**Crystals of space group R-3m: Fermi velocity and mean nearest-neighbour distance**

Calculated values of Fermi velocity and mean nearest-neighbour distance are tabulated for 15 crystals of space group R-3m. The method is r2SCAN and the program VASP 6.6.1.

| crystal | mean Fermi velocity (×10⁵ m/s) | mean nearest-neighbour distance (Å) |
|---|---|---|
| AlIr | 7.446 | 2.6010 |
| TiTaC2 | 7.141 | 2.1979 |
| LiNiO2 | 1.808 | 1.9895 |
| NbAg | 6.114 | 2.8317 |
| CdSnAs2 | 7.299 | 2.8278 |
| CuW | 6.032 | 2.6871 |
| TaNbSi2 | 5.261 | 2.5653 |
| GaHgSe2 | 11.167 | 2.7356 |
| TaVSi2 | 3.921 | 2.4717 |
| MgPdO2 | 1.574 | 2.1360 |
| Rh | 4.100 | 2.6814 |
| HfVN2 | 4.331 | 2.1559 |
| TiTaSi2 | 4.401 | 2.5457 |
| CuPt | 8.031 | 2.6500 |
| AuSn | 14.012 | 2.8470 |

Of all the entries, AuSn has the largest mean nearest-neighbour distance, at 2.8470 Å. The smallest is that of LiNiO2, at 1.9895 Å. On the whole, the Fermi velocity is higher where the mean nearest-neighbour distance is larger. Rh and TiTaC2 go against this: Rh has the larger mean nearest-neighbour distance (2.6814 Å against 2.1979 Å), yet its Fermi velocity is lower (4.100 ×10⁵ m/s against 7.141 ×10⁵ m/s).